For this sheet I ran PBEsol calculations in VASP on 17 crystals of the CsCl type. The table gives the resulting shear modulus, entropy at 298 K and Drude plasma energy.

```
crystal,shear modulus (GPa),entropy at 298 K (J/(K·mol of atoms)),Drude plasma energy (eV)
KBa,2,61.98,2.92
SrLi,8,41.36,4.62
TiMo,14,34.24,8.68
SrTl,18,54.89,5.46
BaZn,19,53.17,5.08
CaPd,21,42.02,4.75
LuHg,33,53.11,5.15
ScCd,37,40.16,4.16
ScPt,45,43.55,7.30
GaNi,48,34.78,7.31
ScRu,58,31.59,7.51
VW,70,28.69,7.87
ZrRu,85,31.68,4.94
GaRu,103,32.97,7.53
HfRu,105,33.86,4.48
HfOs,127,35.20,4.53
TiOs,143,27.48,4.64
```

In most cases, the crystal with the higher entropy at 298 K has the lower shear modulus. Not every pair follows this. For ScPt the entropy at 298 K is 43.55 J/(K·mol of atoms) and for TiMo it is 34.24 J/(K·mol of atoms), so ScPt has the higher entropy at 298 K, yet the shear modulus of ScPt, 45 GPa, is higher than that of TiMo, 14 GPa. Averaged over the 4 crystals that contain ruthenium, the shear modulus is 88 GPa. The remaining crystals average 45 GPa.